Below are 6 crystals that contain silicon with their formation energy, mean nearest-neighbour distance and Fermi velocity, each calculated with r2SCAN using the unnamed plane-wave code.

<table>
<tr><th>crystal</th><th>formation energy (eV/atom)</th><th>mean nearest-neighbour distance (Å)</th><th>mean Fermi velocity (×10⁵ m/s)</th></tr>
<tr><td>ThSi (NiAs type)</td><td>-0.42</td><td>3.058</td><td>3.9</td></tr>
<tr><td>ThSi2 (I4/mmm)</td><td>-0.24</td><td>2.743</td><td>6.3</td></tr>
<tr><td>ThSi2 (P6/mmm)</td><td>-0.63</td><td>2.638</td><td>6.5</td></tr>
<tr><td>WSi (CsCl type)</td><td>0.21</td><td>2.629</td><td>4.8</td></tr>
<tr><td>NiSi (CsCl type)</td><td>-0.24</td><td>2.424</td><td>7.1</td></tr>
<tr><td>MoSiC (I4mm)</td><td>0.44</td><td>2.142</td><td>4.7</td></tr>
</table>

The mean nearest-neighbour distance is largest for ThSi (3.058 Å) and smallest for MoSiC (2.142 Å). Crystals with a larger mean nearest-neighbour distance mostly have a lower formation energy.

Compare ThSi and ThSi2 (P6/mmm): the mean nearest-neighbour distance is 3.058 Å against 2.638 Å, the formation energy -0.42 eV/atom against -0.63 eV/atom, so ThSi combines a larger mean nearest-neighbour distance with a formation energy that is higher. For ThSi2 (P6/mmm) and WSi, the mean nearest-neighbour distance is close (2.638 Å, 2.629 Å), while the formation energy is not (-0.63 eV/atom, 0.21 eV/atom).